The table lists the shear modulus and elastic constant C44 of 10 crystals that contain lanthanum, calculated with PBE in the unnamed code.

```
crystal                shear modulus (GPa)  C44 (GPa)
LaHS (P4/nmm)                           40      44.11
BaLaNi2O6 (P4/mmm)                      78      82.54
La2ScAlO6 (R3)                          48      31.96
LaMgTl (P-62m)                          31      41.81
LaClO (P4/nmm)                          32      27.20
La4Se3S (Pm-3m)                         35      18.53
LaPtBi (half-Heusler)                   32      27.07
LaZn3Si2 (P6/mmm)                       31      28.28
LaInAu (P-62m)                          31      38.74
LaC2 (I4/mmm)                           34      11.84
```

The elastic constant C44 is highest for BaLaNi2O6 (82.54 GPa) and lowest for LaC2 (11.84 GPa). No clear trend links elastic constant C44 and shear modulus across these crystals. Averaged over the 3 crystals that contain oxygen, the elastic constant C44 is 47.23 GPa. The remaining crystals average 30.05 GPa.